Computed band gaps for a set of crystals that contain zinc

The band gaps in this table belong to 6 crystals that contain zinc and result from calculations with DSH in VASP. The structures come from an earlier relaxation with HSE06, not with the method used here. Unlike the other columns, the mean atomic mass comes from the chemical formula, not from a calculation.

| crystal | structure | band gap (eV) | mean atomic mass (u) |
|---|---|---|---|
| Zn3Al3SbAs2Se3 | Cm | 2.2 | 65 |
| Zn3Al3Sb2AsSe3 | Cm | 1.7 | 69 |
| ZnAlAsSe | R3m | 2.7 | 62 |
| ZnS | P6_3mc | 3.8 | 49 |
| ZnAlSbSe | R3m | 1.2 | 73 |
| ZnSnO3 | R3c | 4.0 | 46 |

- ZnSnO3 has the largest band gap in the table, 4.0 eV, and ZnAlSbSe has the smallest, 1.2 eV.
- If you rank the crystals by mean atomic mass and then by band gap, the second list is the first one turned upside down.
- Averaged over the 3 crystals that contain antimony, the band gap comes to 1.7 eV. The other crystals give a mean of 3.5 eV.